For 11 crystals that contain cobalt, the minimum optical phonon frequency and volume per atom were calculated with PBEsol. The calculations were performed with SIESTA, and the results are collected in the table.

| crystal | structure | min. optical phonon at Γ (cm⁻¹) | volume per atom (Å³) |
|---|---|---|---|
| CoS | NiAs type | 110 | 11.9 |
| CdCoO2 | P4/mmm | −129 | 11.4 |
| In2Co | P4/mmm | 75 | 19.0 |
| CoSe | NiAs type | 110 | 14.1 |
| CoCu5Sn6 | P-3m1 | 58 | 17.9 |
| CoNiSi | half-Heusler | 252 | 12.4 |
| CdCoF4 | Cmmm | 32 | 13.4 |
| YGa5Co | P4/mmm | 85 | 16.8 |
| CoPt | P4/mmm | 171 | 12.9 |
| CoNi3 | Cu3Au type | 186 | 10.4 |
| ZrInFeCo | F-43m | 200 | 14.8 |

With 19.0 Å³, In2Co has the largest volume per atom of all crystals in the table, whereas the volume per atom of CoNi3 is smallest, at 10.4 Å³. A systematic dependence of the minimum optical phonon frequency on the volume per atom cannot be identified from these data. By convention, imaginary phonon frequencies are reported as negative values in the table. Any such value indicates that the structure is unstable in the form considered.